# The density, mean nearest-neighbour distance and maximum atomic spin moment of crystals of three elements

Below are calculated values for 14 crystals of three elements. The table gives the density, mean nearest-neighbour distance and maximum atomic spin moment, computed with PBE in GPAW. The calculations do not give the mean atomic mass. It is derived from the formula of each crystal.

```
crystal,structure,density (g/cm³),mean nearest-neighbour distance (Å),max. spin moment of an atom (μB),mean atomic mass (u)
K3CrF7,P4/mbm,2.762,2.17,1.843,27.5
AlFe2B2,Cmmm,5.764,2.02,1.356,32.1
TaCrO4,Cmmm,7.408,2.00,2.666,49.5
CaMnCo10,P6/mmm,7.114,2.47,3.758,57.0
V3Fe3Sn2,P-6m2,7.861,2.56,2.020,69.7
Mn2ZnSe4,spinel,5.358,2.51,3.685,70.2
HfVP2,Imm2,7.602,2.48,0.365,72.8
Zn12WMo,R-3m,7.759,2.72,0.131,76.0
Al2CoPt,P4/mmm,9.620,2.55,0.783,77.0
CoPdGe,P3m1,9.372,2.49,1.114,79.3
AlMo4Se8,F-43m,6.390,2.45,0.197,80.2
CoAgRu2,P6/mmm,9.013,2.51,2.151,92.2
LuFeTe3,cubic perovskite,7.474,2.79,2.279,122.7
CaMnPb2,I4/mmm,7.850,3.04,3.566,127.4
```

The data give no clear trend between the maximum atomic spin moment and the density.